# Films with (111) faces compared by mean nearest-neighbour distance, work function and surface energy

The table below gives the mean nearest-neighbour distance, work function and surface energy of 16 films with (111) faces, calculated with r2SCAN in the unnamed code.

```
crystal       crystal structure    film  mean nearest-neighbour distance (Å)  work function (eV)  surface energy (J/m²)
Ti3Ag(111)           Cu3Au type  11.7 Å                               2.8359               4.229                    1.8
CoSi2(111)             fluorite  18.6 Å                               2.2915               5.253                    1.7
Cu3Au(111)           Cu3Au type   8.6 Å                               2.5833               4.875                    1.3
Ir(111)                     fcc  13.3 Å                               2.6882               5.517                    2.4
Mg2Sc6O(111)              Fm-3m   5.2 Å                               2.4130               3.943                    1.3
NiSi2(111)             fluorite  12.4 Å                               2.3059               4.624                    1.1
Co(111)                     fcc  16.2 Å                               2.4463               5.064                    2.4
La3In(111)           Cu3Au type  14.7 Å                               3.4410               3.041                    0.8
LaPd3(111)           Cu3Au type   9.8 Å                               2.8834               3.465                    1.2
HfRh3(111)           Cu3Au type   6.7 Å                               2.7083               4.674                    2.4
VIr3(111)            Cu3Au type   4.4 Å                               2.4908               5.076                    2.6
NaPb3(111)           Cu3Au type  14.0 Å                               3.3658               3.649                    0.3
GdPt3(111)           Cu3Au type   7.1 Å                               2.8687               4.368                    1.6
ThTl3(111)           Cu3Au type   8.2 Å                               3.2777               3.779                    0.8
Al(111)                     fcc   7.0 Å                               2.8168               3.920                    0.9
InPt3(111)           Cu3Au type   4.6 Å                               2.7551               4.979                    1.5
```

Of all the crystals listed, Ir(111) has the largest work function (5.517 eV) and La3In(111) the smallest (3.041 eV). As a rule, the crystals with a higher surface energy also have a larger work function, though the rule is not strict. A counterexample is Ti3Ag(111), which has a higher surface energy than Cu3Au(111) (1.8 J/m² against 1.3 J/m²) and still a work function that is smaller (4.229 eV against 4.875 eV). Another pair that goes against the trend is HfRh3(111) and CoSi2(111). The surface energy of HfRh3(111) is higher, 2.4 J/m² versus 1.7 J/m², but its work function of 4.674 eV is smaller than the 5.253 eV of CoSi2(111).